## Table of mean nearest-neighbour distance and work function for films with (010) faces that contain silicon

The table lists the mean nearest-neighbour distance and work function of 16 films with (010) faces that contain silicon, calculated with PBE in CP2K 2026.2.

| crystal | crystal structure | film | mean nearest-neighbour distance (Å) | work function (eV) |
|---|---|---|---|---|
| WMoSi2As2(010) | – | 8 Å, As at the surface | 2.64 | 4.88 |
| WMoSi2Ge2(010) | – | 8 Å, Ge at the surface | 2.63 | 4.55 |
| TiSi2(010) | Immm | 15.4 Å | 2.62 | 4.41 |
| TiSi(010) | – | 8 Å, Ti at the surface | 2.62 | 3.61 |
| W2Si3Ge(010) | Amm2 | 4.6 Å | 2.58 | 4.69 |
| W3Mo2Si10(010) | Fmmm | 7.9 Å | 2.55 | 4.54 |
| HfTiSi2(010) | P2_1/m | 3.7 Å | 2.54 | 4.24 |
| WMoSi4(010) | – | 8 Å, Si at the surface | 2.54 | 4.49 |
| ZrTiSi2(010) | P2_1/m | 7.4 Å | 2.51 | 3.83 |
| TiIrSi2(010) | P2_1/m | 6.0 Å | 2.43 | 4.74 |
| RhSi(010) | P2_1/c | 6.9 Å | 2.39 | 4.75 |
| PtIrSi2(010) | P2_1/m | 3.6 Å | 2.38 | 4.75 |
| NiPdSiGe(010) | Pmc2_1 | 5.9 Å | 2.38 | 4.17 |
| NiPdSi2(010) | Pmn2_1 | 10.7 Å | 2.35 | 4.72 |
| NiSi(010) | Pmmn | 9.9 Å | 2.32 | 4.94 |
| CoNiSi2(010) | Pmc2_1 | 11.5 Å | 2.26 | 3.97 |

Across this table, the mean nearest-neighbour distance gives no clear guide to the work function.